Computed Fermi velocity and volume per atom for crystals that contain titanium

Below are the calculated Fermi velocity and volume per atom of 11 crystals that contain titanium. All values come from PBE calculations in Quantum ESPRESSO 7.5.

```
crystal            mean Fermi velocity (×10⁵ m/s)  volume per atom (Å³)
TiMoC (P3m1)                                2.001                 12.65
Ti2SeS (Imm2)                               2.157                 16.06
Ti3Nb (I4/mmm)                              2.280                 17.55
TiPbN2 (P-6m2)                              2.897                 15.47
TiCu2Ag (F-43m)                             3.081                 14.57
TiRh (CsCl type)                            3.398                 15.03
TiIn (P4/mmm)                               3.586                 19.24
TiCo (R-3m)                                 3.608                 13.55
TiNb (CsCl type)                            3.766                 17.41
TiMo2 (Fmmm)                                4.495                 15.90
TiZnPt2 (Heusler)                           4.506                 15.27
```

Among these crystals, the volume per atom is largest for TiIn, at 19.24 Å³, and smallest for TiMoC, at 12.65 Å³. In this table, the volume per atom and the Fermi velocity show no clear relation. For Ti2SeS and TiMo2, the volume per atom is 16.06 Å³ and 15.90 Å³, nearly the same, whereas the Fermi velocity is 2.157 ×10⁵ m/s and 4.495 ×10⁵ m/s.

Volumes from PBE tend to be slightly larger than measured ones, which makes the densities slightly too low.